A table of ionisation energy, band gap and electron affinity for films that contain zinc

The table below lists the ionisation energy, band gap and electron affinity of 12 films that contain zinc, and every value in it was calculated with RPBE in GPAW. Before these calculations, the crystal structures had already been relaxed with a different method, PBEsol.

```
crystal,crystal structure,film,ionisation energy (eV),band gap (eV),electron affinity (eV)
K4ZnAs2(11-20),R-3m,14.2 Å,2.780,0.48,2.3
ZnTe(110),zinc blende,8.6 Å,5.055,2.07,3.0
ZnCdTe2(11-20),R3m,6.6 Å,5.109,1.78,3.3
ZnCd2Te3(110),Cmc2_1,13.2 Å,5.188,1.65,3.5
Zn3Te2Se(11-20),P3m1,4.2 Å,5.327,2.78,2.5
Zn6TeSe3S2(100),C2,11.9 Å,5.409,1.85,3.6
Zn4TeS3(11-20),P3m1,5.9 Å,5.593,2.36,3.2
Zn4CdSe4S(100),Imm2,6.0 Å,5.618,2.08,3.5
ZnHgS2(11-20),P3m1,7.9 Å,5.830,1.70,4.1
MgZnSe2(11-20),R3m,8.2 Å,5.895,2.44,3.5
CdZnS2(11-20),P3m1,3.9 Å,6.148,2.96,3.2
ZnCl2(100),Pna2_1,6.4 Å,7.300,4.76,2.5
```

Reading down the column, we find that the ionisation energy is highest for ZnCl2(100), at 7.300 eV, and lowest for K4ZnAs2(11-20), at 2.780 eV. As a rule of thumb for this table, a higher ionisation energy mostly comes with a larger band gap, even if not every pair of crystals follows it. Not every pair follows the trend, however. ZnHgS2(11-20) has a higher ionisation energy than Zn3Te2Se(11-20), with 5.830 eV compared with 5.327 eV, but its band gap of 1.70 eV is smaller than the 2.78 eV of Zn3Te2Se(11-20).